### Computed values of elastic constant C13 and lattice parameter a for crystals of space group P-3m1 that contain nitrogen

We start with 10 crystals of space group P-3m1 that contain nitrogen. Their elastic constant C13 and lattice parameter a were calculated with MACE-MPA-0 in MACE, and the table shows the results.

| crystal | C13 (GPa) | a (Å) |
|---|---|---|
| Hf2TaC2N | 171.0 | 3.201 |
| Hf2CN4 | 104.5 | 3.504 |
| Hf8Al2C3N3 | 115.5 | 3.235 |
| LaSc2N3 | 96.5 | 3.349 |
| Zr4Nb2CN5 | 173.5 | 3.159 |
| Hf3Nb2SiN6 | 202.5 | 3.124 |
| HfMoN2 | 211.1 | 3.041 |
| Sc5GaN6 | 84.4 | 3.177 |
| ZrTaN2 | 208.8 | 3.072 |
| RuMoN2 | 176.4 | 2.845 |

The lattice parameter a is largest for Hf2CN4 (3.504 Å) and smallest for RuMoN2 (2.845 Å). A larger lattice parameter a and a lower elastic constant C13 tend to go together in these crystals, even if not every crystal fits the pattern. One exception is worth pointing out: Hf2CN4 has a larger lattice parameter a than Sc5GaN6 (3.504 Å against 3.177 Å), but its elastic constant C13 is higher, 104.5 GPa compared with 84.4 GPa.